Results for substitution energy, maximum gap near the Fermi level and change in volume per atom of cadmium-doped crystals that contain phosphorus

The substitution energy, maximum gap near the Fermi level and change in volume per atom of 6 cadmium-doped crystals that contain phosphorus have been calculated with r2SCAN, using VASP 6.6.1. The results are collected in the following table.

| crystal | crystal structure | defect | substitution energy (eV) | max. gap near the Fermi level (eV) | change in volume (%) |
|---|---|---|---|---|---|
| Ga2InP3 | P3m1 | Cd-doped, cell of 24 atoms | 1.474 | 1.295 | 1.7 |
| Al5As4P | R3m | Cd-doped, cell of 30 atoms | 1.833 | 1.433 | 1.3 |
| Ga3InP4 | Amm2 | Cd-doped, cell of 32 atoms | 1.227 | 1.316 | -0.2 |
| In2AsP | P3m1 | Cd-doped, cell of 36 atoms | 0.986 | 0.562 | -0.2 |
| SnSbPS6 | R3 | Cd-doped, cell of 36 atoms | -0.807 | 0.569 | -1.6 |
| Al3As2P | Imm2 | Cd-doped, cell of 30 atoms | 1.867 | 1.754 | 1.4 |

Where the substitution energy is higher, the maximum gap near the Fermi level is mostly larger too. One exception is given by Cd-doped Ga2InP3, whose substitution energy (1.474 eV) is higher than that of Cd-doped Ga3InP4 (1.227 eV) while its maximum gap near the Fermi level (1.295 eV) is smaller than that of Cd-doped Ga3InP4 (1.316 eV). For Cd-doped Al3As2P a substitution energy of 1.867 eV was obtained, the highest in the set, and for Cd-doped SnSbPS6 one of -0.807 eV, the lowest. The mean substitution energy is 1.562 eV for the 3 crystals that contain arsenic and 0.631 eV for all others. All defects are neutral. Their energies are given for atoms exchanged with the pure elements.